Table of lattice parameter c, formation energy and lattice parameter b for crystals of space group Pc that contain selenium

The table lists 8 crystals of space group Pc that contain selenium. For each, it gives the lattice parameter c, formation energy and lattice parameter b. The values were calculated with MACE-MPA-0 in MACE.

```
crystal    c (Å)  formation energy (eV/atom)  b (Å)
ZrHfSe4    6.537                      -1.194   6.78
HfTiSe4    6.363                      -1.030   6.64
ZrVSe4     6.300                      -0.823   6.54
HfVSe4     6.324                      -0.804   6.50
InAgTeSe   7.716                      -0.371   9.07
Fe2GeSeS2  5.784                      -0.360   5.68
VMoSe4     6.387                      -0.356   6.28
SnSeS      6.743                      -0.317   8.38
```

The lattice parameter c ranged from 5.784 Å for Fe2GeSeS2 to 7.716 Å for InAgTeSe. Lattice parameter b and lattice parameter c tended to rise together. A larger lattice parameter b usually came with a larger lattice parameter c. ZrVSe4 went against this. Its lattice parameter b was larger than that of VMoSe4 (6.54 Å against 6.28 Å). Yet its lattice parameter c was smaller: 6.300 Å against 6.387 Å.